**Computed formation energy, density and volume per atom for crystals that contain hafnium**

The table lists formation energy, density and volume per atom for 7 crystals that contain hafnium, all computed with PBEsol in VASP.

```json
[
  {"crystal": "HfVC (Pnma)", "formation energy (eV/atom)": -0.48, "density (g/cm³)": 9.889, "volume per atom (Å³)": 13.514},
  {"crystal": "HfTa3NbC5 (I4mm)", "formation energy (eV/atom)": -0.74, "density (g/cm³)": 12.974, "volume per atom (Å³)": 11.190},
  {"crystal": "Hf2Ti2CN (P2)", "formation energy (eV/atom)": -1.02, "density (g/cm³)": 9.339, "volume per atom (Å³)": 14.187},
  {"crystal": "Hf2GeN4 (R3m)", "formation energy (eV/atom)": -1.14, "density (g/cm³)": 9.520, "volume per atom (Å³)": 12.101},
  {"crystal": "Hf3Ti5N4 (Amm2)", "formation energy (eV/atom)": -1.44, "density (g/cm³)": 8.731, "volume per atom (Å³)": 13.167},
  {"crystal": "ZrHf4NbC2N4 (Amm2)", "formation energy (eV/atom)": -1.58, "density (g/cm³)": 11.716, "volume per atom (Å³)": 11.553},
  {"crystal": "Hf2N2O (P-1)", "formation energy (eV/atom)": -2.29, "density (g/cm³)": 10.812, "volume per atom (Å³)": 12.316}
]
```

The volume per atom and the density tend to move in opposite directions: larger volume per atom, lower density. One exception is HfVC. Its volume per atom is larger than that of Hf2GeN4 (13.514 Å³ vs 12.101 Å³), but its density is higher (9.889 g/cm³ vs 9.520 g/cm³).

HfVC takes up more volume per atom than Hf2GeN4 but is still denser. Its atoms are heavier on average, 80.5 u against 69.4 u, and with density being mean atomic mass over volume per atom, that settles it. Hf2Ti2CN tops the table in volume per atom with 14.187 Å³, while HfTa3NbC5 sits at the bottom with 11.190 Å³.